### Calculated volumes per atom of crystals of the Cu3Au type

The table lists the volumes per atom of 12 crystals of the Cu3Au type, calculated with PET-MAD-S 1.6 in UPET. The mean atomic mass column derives from the formula of each crystal, not from the calculations.

| crystal | mean atomic mass (u) | volume per atom (Å³) |
|---|---|---|
| HgPt3 | 196 | 16.481 |
| CdPt3 | 174 | 16.107 |
| ZnPt3 | 163 | 14.774 |
| BaSn3 | 123 | 30.771 |
| TaRh3 | 122 | 14.468 |
| YSn3 | 111 | 25.945 |
| In3Cu | 102 | 21.397 |
| NbRh3 | 100 | 14.456 |
| MgCd3 | 90 | 21.135 |
| V3Ag | 65 | 14.453 |
| LiGa3 | 54 | 16.332 |
| ZnAl3 | 37 | 15.849 |

Of all entries, BaSn3 reaches the largest volume per atom (30.771 Å³), while V3Ag shows the smallest (14.453 Å³). In this table, the mean atomic mass and the volume per atom show no clear relation. BaSn3 and TaRh3 have nearly the same mean atomic mass (123 u and 122 u) but clearly different values of the volume per atom (30.771 Å³ and 14.468 Å³).